This table lists the density, density of states near the Fermi level and mean nearest-neighbour distance of 13 crystals of space group Pmm2, calculated with PBE in the unnamed plane-wave code. The mean atomic mass isn't a calculated result. It follows directly from the formula.

| crystal | mean atomic mass (u) | density (g/cm³) | DOS within 0.2 eV of the Fermi level (states/eV per atom) | mean nearest-neighbour distance (Å) |
|---|---|---|---|---|
| NbSnPb2O6 | 72.20 | 7.3 | 0.13 | 2.06 |
| SnPb7 | 196.14 | 7.6 | 0.29 | 3.02 |
| Zn3Ag3Sn2 | 94.65 | 8.1 | 0.32 | 2.83 |
| Zn3Ag3Pb2 | 116.77 | 9.3 | 0.34 | 2.82 |
| Zn3Ag3Ge2 | 83.13 | 8.0 | 0.35 | 2.81 |
| NiCu5Sn2 | 76.73 | 8.9 | 0.35 | 2.63 |
| Zn3Ag3Si2 | 71.99 | 7.3 | 0.35 | 2.76 |
| NiCuAg4Sn2 | 98.89 | 9.4 | 0.35 | 2.82 |
| GeSn2C | 80.52 | 5.9 | 0.45 | 2.26 |
| ZrTiTa2Si4 | 76.67 | 7.9 | 0.49 | 2.61 |
| Ti3NiSi4 | 39.33 | 4.6 | 0.56 | 2.46 |
| LiZrNbCu | 63.65 | 6.4 | 0.82 | 2.64 |
| NbCo2Ni | 67.37 | 8.9 | 0.90 | 2.46 |

Among these, NbCo2Ni has the highest density of states near the Fermi level (0.90 states/eV per atom) and NbSnPb2O6 has the lowest density of states near the Fermi level (0.13 states/eV per atom). On the whole, a higher density of states near the Fermi level goes along with a lower mean atomic mass in this table. Not every pair fits. The density of states near the Fermi level of NiCuAg4Sn2 is higher than that of NbSnPb2O6 (0.35 states/eV per atom against 0.13 states/eV per atom), and still the mean atomic mass of NiCuAg4Sn2 is higher (98.89 u against 72.20 u). For the 3 crystals that contain lead, the mean density of states near the Fermi level comes to 0.25 states/eV per atom. The remaining crystals average 0.49 states/eV per atom. Not all of these crystals are necessarily possible to make. Calculations of this kind can't tell, and some of them exist only on paper.